### Computed ionisation energy, minimum direct gap and electron affinity of films with (001) faces

For 8 films with (001) faces, the table gives the ionisation energy, minimum direct gap and electron affinity that VASP yields at the r2SCAN level. We take the crystal structures as relaxed with PBEsol and do not relax them again.

| crystal | crystal structure | film | ionisation energy (eV) | minimum direct gap (eV) | electron affinity (eV) |
|---|---|---|---|---|---|
| AlN(001) | rock salt | 6.1 Å | 5.03 | 3.7 | 1.3 |
| NaBr(001) | rock salt | 14.8 Å | 6.66 | 5.1 | 1.6 |
| Mg2ZnO3(001) | I4/mmm | 19.0 Å | 4.63 | 3.9 | 1.8 |
| HfO2(001) | I4_1/amd | 7.8 Å | 6.17 | 4.4 | 1.9 |
| MgS(001) | rock salt | 10.4 Å | 5.82 | 4.0 | 2.2 |
| ZnO(001) | rock salt | 17.1 Å | 5.26 | 2.9 | 3.9 |
| Si(001) | C2/m | 17.3 Å, H-capped | 5.01 | 1.2 | 4.1 |
| TiO2(001) | – | 7 Å, O at the surface | 6.45 | 2.2 | 4.6 |

A larger minimum direct gap tends to go with a smaller electron affinity in this set. An exception is HfO2(001), whose minimum direct gap of 4.4 eV is larger than that of AlN(001) (3.7 eV), while its electron affinity, 1.9 eV, is larger than that of AlN(001), 1.3 eV.